# Ionisation energy, electron affinity and band gap for a set of sheets that contain zirconium

VASP was used to compute the ionisation energy, electron affinity and band gap of 10 sheets that contain zirconium with r2SCAN. The table collects the results. The atom positions and cell shapes come from an earlier relaxation with PBEsol.

```
crystal	ionisation energy (eV)	electron affinity (eV)	band gap (eV)
ZrMo2O8	9.2	5.499	3.71
ZrSnO4	8.4	5.098	3.28
Zr2Se3S	6.7	5.566	1.17
ZrHfS4	6.7	5.228	1.44
ZrTiSnS6	6.6	5.612	1.03
Zr3SeS5	6.5	5.260	1.27
ZrHf2PtS8	6.5	5.384	1.13
Zr2Hf4Se7S5	6.1	5.110	0.99
Zr3HfSe6S2	6.0	5.220	0.73
ZrPtSe4	5.2	4.927	0.31
```

The band gap ranges from 0.31 eV for ZrPtSe4 up to 3.71 eV for ZrMo2O8. Sort the crystals by ionisation energy, and the band gap mostly climbs along with it. ZrTiSnS6 and Zr3SeS5 go against the trend. The ionisation energy is 6.6 eV for ZrTiSnS6 and 6.5 eV for Zr3SeS5. But the band gap is 1.03 eV for ZrTiSnS6 and 1.27 eV for Zr3SeS5, so it is smaller for ZrTiSnS6.